Below are 9 point defects in crystals that contain sodium with their maximum gap near the Fermi level and maximum atomic spin moment, each calculated with SCAN using VASP. A separate method, r2SCAN, supplies the relaxed crystal structures used here.

\begin{tabular}{lrrrr}
\hline
crystal & crystal structure & defect & max. gap near the Fermi level (eV) & max. spin moment of an atom (μB) \\
\hline
Na14Mn2O9 & P-3 & O vacancy (site 2 of 3), cell of 24 atoms & 0.4 & 4.3 \\
NaReO4 & I4\_1/a & 6.25\% N & 2.1 & 0.5 \\
NaNO3 & R-3c & Hg-doped, cell of 40 atoms & 1.6 & 0.4 \\
KNa4Cl5 & R-3m & Cd-doped, cell of 30 atoms & 3.2 & 0.4 \\
NaNO2 & Imm2 & 25\% C & 1.5 & 0.3 \\
NaH & rock salt & Sn-doped, cell of 32 atoms & 2.1 & 0.3 \\
KNa2AsO4 & I-42m & Si-doped, cell of 32 atoms & 3.9 & 0.2 \\
Na2MoO4 & spinel & Ta-doped, cell of 56 atoms & 4.6 & 0.2 \\
Na2CdSiO4 & C222\_1 & Ga-doped, cell of 32 atoms & 2.7 & 0.2 \\
\hline
\end{tabular}

The table places Ta-doped Na2MoO4 at the top in maximum gap near the Fermi level with 4.6 eV and the O vacancy in Na14Mn2O9 at the bottom with 0.4 eV. The table shows a tendency for the maximum gap near the Fermi level to be smaller when the maximum atomic spin moment is larger. One exception involves NaReO4 with 6.25% N and NaNO2 with 25% C. The maximum atomic spin moment of NaReO4 with 6.25% N (0.5 μB) exceeds that of NaNO2 with 25% C (0.3 μB), while its maximum gap near the Fermi level (2.1 eV) is larger than that of NaNO2 with 25% C (1.5 eV).